### Surface energy, work function, mean nearest-neighbour distance and density of states near the Fermi level of films with (11-20) faces that contain arsenic, calculated values

The table lists the surface energy, work function, mean nearest-neighbour distance and density of states near the Fermi level of 7 films with (11-20) faces that contain arsenic, calculated with r2SCAN in the unnamed plane-wave code.

| crystal | crystal structure | film | surface energy (J/m²) | work function (eV) | mean nearest-neighbour distance (Å) | DOS within 0.2 eV of the Fermi level (states/eV per atom) |
|---|---|---|---|---|---|---|
| CoNiAs2(11-20) | P-3m1 | 7.2 Å | 1.16 | 5.1 | 2.30 | 0.6 |
| Ni2SbAs(11-20) | P-6m2 | 3.8 Å | 0.66 | 4.5 | 2.35 | 0.5 |
| CdGeAsP(11-20) | R3m | 6.1 Å | 0.39 | 5.2 | 2.41 | 0.4 |
| Ta2AsP(11-20) | P-6m2 | 8.3 Å | 2.36 | 4.4 | 2.51 | 0.4 |
| Hf4BiAsP2(11-20) | P-6m2 | 3.7 Å | 1.13 | 4.5 | 2.59 | 0.5 |
| BaPdAs(11-20) | P-6m2 | 10.8 Å | 0.86 | 3.3 | 2.75 | 0.8 |
| BaHfAs2(11-20) | R-3m | 6.0 Å | 0.93 | 3.4 | 2.79 | 0.5 |

In general, the mean nearest-neighbour distance is smaller where the work function is larger, although the trend is not strict. The tendency does not hold for CdGeAsP(11-20) compared with CoNiAs2(11-20). Although the work function of CdGeAsP(11-20) is larger, 5.2 eV as opposed to 5.1 eV, its mean nearest-neighbour distance of 2.41 Å is larger than the 2.30 Å of CoNiAs2(11-20).

The largest work function in the table belongs to CdGeAsP(11-20) (5.2 eV). The smallest belongs to BaPdAs(11-20) (3.3 eV). The 3 crystals that contain phosphorus have a mean work function of 4.7 eV, compared with 4.1 eV for the rest.